The table gives calculated substitution energy, change in volume per atom and distance to the site's neighbours for 16 tellurium-doped crystals. The calculations were done in GPAW at the PBEsol level.

| crystal | crystal structure | defect | substitution energy (eV) | change in volume (%) | mean distance to neighbours (Å) |
|---|---|---|---|---|---|
| Rb2ICl | P4/mmm | Te-doped, cell of 32 atoms | 3.226 | 2.6 | 3.641 |
| Na2Mg2SbAs | Pmma | Te-doped, cell of 24 atoms | 0.125 | 0.5 | 3.182 |
| Na4PBr | R-3m | Te-doped, cell of 24 atoms | 1.016 | -0.5 | 3.131 |
| YS | rock salt | Te-doped, cell of 32 atoms | 2.216 | 2.5 | 2.917 |
| BeSe | zinc blende | Te-doped, cell of 54 atoms | 1.180 | 1.1 | 2.361 |
| Y2PCl3 | P4/mmm | Te-doped, cell of 24 atoms | -0.881 | 3.0 | 2.947 |
| B6As | R-3m | Te-doped, cell of 28 atoms | 2.828 | 2.9 | 2.103 |
| CdGeP2 | I-42d | Te-doped, cell of 32 atoms | 0.955 | 2.8 | 2.734 |
| KI | Immm | Te-doped, −2.25% biaxial strain in the (110) plane, cell of 32 atoms | 2.884 | 0.6 | 3.502 |
| AlGa2As3 | Imm2 | Te-doped, +0.75% biaxial strain in the (001) plane, cell of 30 atoms | 0.959 | 1.6 | 2.694 |
| K3BaSe2Cl | P4/mmm | Te-doped, cell of 28 atoms | 2.955 | 2.2 | 3.301 |
| InBP2 | R3m | Te-doped, cell of 28 atoms | 1.756 | 2.1 | 2.250 |
| AlInAs2 | P-4m2 | Te-doped, cell of 32 atoms | 0.925 | 2.2 | 2.790 |
| Na3Bi | Fm-3m | Te-doped, cell of 32 atoms | -0.707 | 0.8 | 3.293 |
| AlGaSbAs | R3m | Te-doped, cell of 28 atoms | 0.792 | 2.4 | 2.755 |
| Li2ZnCl4 | spinel | Te-doped, cell of 28 atoms | 3.437 | 3.4 | 2.734 |

Looking at the substitution energy, the two ends are Te-doped Li2ZnCl4 (3.437 eV) and Te-doped Y2PCl3 (-0.881 eV). Comparing the change in volume per atom with the substitution energy does not show a clear pattern for these crystals. For the 3 crystals in the table that contain sodium, the mean substitution energy comes to 0.145 eV. For all the others it is 1.787 eV. All defects here are neutral. Their energies are given for atoms exchanged with the pure elements.